Films that contain silver compared by minimum direct gap, surface energy, mean nearest-neighbour distance and ionisation energy

The table lists 12 films that contain silver with their minimum direct gap, surface energy, mean nearest-neighbour distance and ionisation energy. All values come from HSE06 calculations run in the unnamed code.

```
crystal          crystal structure    film  minimum direct gap (eV)  surface energy (J/m²)  mean nearest-neighbour distance (Å)  ionisation energy (eV)
BaAgP(11-20)              P6_3/mmc   6.6 Å                      0.7                  0.822                                 2.73                    3.82
SrAgBiSe3(010)              P2_1/m   4.2 Å                      2.5                  0.331                                 2.70                    5.64
MgAg2GeTe4(100)              I-42m  12.7 Å                      1.0                  0.392                                 2.64                    6.03
BaAgSeF(100)                P4/nmm   4.3 Å                      2.1                  0.499                                 2.58                    4.76
Al2CuAgTe4(100)              I-42m  12.1 Å                      1.4                  0.732                                 2.58                    5.64
InCdAgSe3(010)                  Cm   8.5 Å                      2.0                  0.274                                 2.57                    6.12
Ag2SiTe3(010)               Cmc2_1   3.8 Å                      2.2                  0.171                                 2.53                    5.65
ZnGaAgSe3(010)                  Cm   6.0 Å                      2.5                  0.307                                 2.42                    6.19
Ag3PSe4(100)                Pmn2_1  11.8 Å                      2.1                  0.189                                 2.36                    5.95
InAg2BS4(100)                  I-4  13.9 Å                      2.4                  0.599                                 2.13                    5.79
GaAg2BS4(100)                  I-4  13.7 Å                      2.4                  0.665                                 2.12                    6.32
Ag2SeO4(001)                  Fddd  15.7 Å                      2.5                  0.286                                 1.85                    7.37
```

Now compare the ionisation energy with the mean nearest-neighbour distance. Crystals whose ionisation energy is higher mostly have a smaller mean nearest-neighbour distance. This is a tendency, not a strict rule. Compare MgAg2GeTe4(100) with Ag2SiTe3(010). The ionisation energy is 6.03 eV for MgAg2GeTe4(100) and 5.65 eV for Ag2SiTe3(010). The mean nearest-neighbour distance is 2.64 Å for MgAg2GeTe4(100) and 2.53 Å for Ag2SiTe3(010). So here the trend breaks, since the mean nearest-neighbour distance of MgAg2GeTe4(100) is larger. One more exception involves InCdAgSe3(010) and InAg2BS4(100). On ionisation energy, InCdAgSe3(010) is ahead with the higher value: 6.12 eV against 5.79 eV. On mean nearest-neighbour distance, though, InCdAgSe3(010) comes out larger: 2.57 Å against 2.13 Å. In the table, BaAgP(11-20) has the largest mean nearest-neighbour distance. That value is 2.73 Å. At the other end sits Ag2SeO4(001), with 1.85 Å.